Data for crystals that contain oxygen: formation energy, band gap and volume per atom

The 11 crystals that contain oxygen below are listed with their formation energy, band gap and volume per atom, computed by BLYP in Quantum ESPRESSO.

```
crystal,formation energy (eV/atom),band gap (eV),volume per atom (Å³)
BaSrHf2O6 (I-42m),-3.4990,3.95,14.889
BaSrZrHfO6 (I-4),-3.4579,3.67,14.996
HfTiO4 (P-4m2),-3.2609,2.35,11.167
HfNbO4 (P-4m2),-2.9966,0.00,11.498
LaNbSi2O8 (I-4m2),-2.8488,2.17,12.510
LaNbSiGeO8 (I-4m2),-2.5361,2.14,13.110
LaNbGe2O8 (I-4m2),-2.2471,2.44,13.504
ZnO (wurtzite),-1.5128,0.80,12.672
ZnO (zinc blende),-1.5074,0.70,12.676
ZnO (P4_2/mnm),-1.4961,0.82,13.271
ZnO (rock salt),-1.2685,0.70,10.485
```

Of the crystals listed, BaSrZrHfO6 has the largest volume per atom (14.996 Å³) and ZnO (rock salt) the smallest (10.485 Å³). The table shows a broad positive relation between band gap and volume per atom: a larger band gap usually accompanies a larger volume per atom. A deviation: HfTiO4 has band gap 2.35 eV and volume per atom 11.167 Å³, while ZnO (zinc blende) has band gap 0.70 eV and volume per atom 12.676 Å³. Although the band gap of HfTiO4 is larger, its volume per atom is smaller.

The band gaps obtained with BLYP are as a rule smaller than measured band gaps. As a rule, BLYP slightly overestimates volumes and so slightly underestimates densities.